The table lists 16 crystals of three elements with their mean nearest-neighbour distance, density and band gap, calculated with PBEsol+U in the unnamed code.

| crystal | structure | mean nearest-neighbour distance (Å) | density (g/cm³) | band gap (eV) |
|---|---|---|---|---|
| PrYH6 | P4/mmm | 2.25 | 5.4 | 0.0 |
| V4N3O | Pm-3m | 2.05 | 6.3 | 0.0 |
| CoPdO2 | R-3m | 1.91 | 8.1 | 0.0 |
| MgCuO2 | P-6m2 | 2.03 | 4.6 | 0.0 |
| GaCuTe2 | I-42d | 2.58 | 6.0 | 0.7 |
| Pb2TeSe | P3m1 | 3.00 | 6.7 | 0.8 |
| AlCuTe2 | I-42d | 2.58 | 5.3 | 1.5 |
| ScAuO2 | P6_3/mmc | 2.05 | 8.4 | 1.9 |
| ScAgO2 | R-3m | 2.06 | 5.7 | 2.2 |
| HfTiO4 | P2_1/c | 1.98 | 7.0 | 2.5 |
| HfTiO4 | P-4m2 | 1.99 | 7.8 | 2.7 |
| ZrTi3O8 | I-42m | 1.90 | 4.9 | 2.8 |
| CuScO2 | R-3m | 1.91 | 4.6 | 3.1 |
| HfTiO4 | I4_1/a | 1.90 | 7.6 | 3.5 |
| TiSiO4 | F-43m | 1.65 | 1.9 | 4.2 |
| CaWO4 | I4_1/amd | 1.87 | 5.4 | 4.4 |

The largest mean nearest-neighbour distance in the table is found for Pb2TeSe (3.00 Å), the smallest for TiSiO4 (1.65 Å). As a rule, the mean nearest-neighbour distance falls as the band gap rises in this table. Against the tendency, the mean nearest-neighbour distance of ScAgO2 is larger than that of CoPdO2 (2.06 Å against 1.91 Å), although ScAgO2 has the larger band gap (2.2 eV against 0.0 eV).